### Computed values of work function, band gap and surface energy for films with (11-20) faces

Listed here are 8 films with (11-20) faces together with their work function, band gap and surface energy, each calculated with PBEsol in GPAW 26.7.0.

| crystal | crystal structure | film | work function (eV) | band gap (eV) | surface energy (J/m²) |
|---|---|---|---|---|---|
| Cu2SeBr(11-20) | R3m | 5.8 Å | 5.663 | 0.0 | 0.345 |
| WSiC2(11-20) | R3m | 9.3 Å | 4.726 | 0.0 | 2.188 |
| CdCuS2(11-20) | P3m1 | 5.7 Å | 5.617 | 0.0 | 0.455 |
| Al3NiPt(11-20) | P3m1 | 8.2 Å | 4.763 | 0.0 | 1.707 |
| CaSi2(11-20) | CdI2 type | 11.6 Å | 3.993 | 0.0 | 0.856 |
| AuSbTe2(11-20) | R3m | 6.2 Å | 4.740 | 0.0 | 0.423 |
| ZrTi2C(11-20) | P6_3/mmc | 4.5 Å | 3.367 | 0.0 | 2.448 |
| AlCu(11-20) | WC type | 6.9 Å | 4.232 | 0.0 | 1.278 |

The surface energy ranges from 0.345 J/m² for Cu2SeBr(11-20) to 2.448 J/m² for ZrTi2C(11-20). A higher surface energy generally goes together with a smaller work function in this table.

WSiC2(11-20) and CaSi2(11-20) run against this tendency. WSiC2(11-20) has the higher surface energy of the two (2.188 J/m² against 0.856 J/m²), yet its work function is larger (4.726 eV against 3.993 eV). Averaged over the 3 crystals that contain copper, the surface energy is 0.693 J/m². For the others the average is 1.524 J/m².